Properties of crystals of space group P4/mmm: mean nearest-neighbour distance and density

Calculations with PET-MAD-S 1.6 in UPET supplied the mean nearest-neighbour distance and density shown below for 11 crystals of space group P4/mmm. Mean atomic masses are derived from the formulae, not from the calculations. These calculations say nothing about whether each crystal can be prepared, and some of them exist only on paper.

| crystal | mean atomic mass (u) | mean nearest-neighbour distance (Å) | density (g/cm³) |
|---|---|---|---|
| TlPbI2Cl | 140.17 | 3.2059 | 5.28 |
| ZnPbTeS | 108.06 | 2.8709 | 6.93 |
| Cs2PdCl4 | 73.43 | 2.6708 | 3.27 |
| NbAl2Ni9 | 56.26 | 2.4910 | 8.25 |
| Ba4Zr3TiO12 | 53.14 | 2.2232 | 6.15 |
| Ba3ZrTi2O9 | 49.53 | 2.1686 | 6.10 |
| Ti2TaAl12Mo | 43.53 | 2.6885 | 4.70 |
| ScP2S4Br | 39.38 | 2.4007 | 2.75 |
| InHF2 | 38.46 | 1.9687 | 3.94 |
| V2CN | 31.98 | 2.0619 | 6.04 |
| RbKMg2F6 | 28.72 | 2.1653 | 3.69 |

Of the crystals listed, TlPbI2Cl has the largest mean nearest-neighbour distance, at 3.2059 Å, and InHF2 the smallest, at 1.9687 Å. On the whole, the mean atomic mass is higher where the mean nearest-neighbour distance is larger. One exception is Ti2TaAl12Mo: its mean nearest-neighbour distance of 2.6885 Å is larger than the 2.4910 Å of NbAl2Ni9, but its mean atomic mass, 43.53 u, is lower than that of NbAl2Ni9, 56.26 u. A further exception is found in ScP2S4Br and Ba3ZrTi2O9. Although the mean nearest-neighbour distance of ScP2S4Br is larger, at 2.4007 Å compared with 2.1686 Å, its mean atomic mass (39.38 u) is lower than that of Ba3ZrTi2O9 (49.53 u).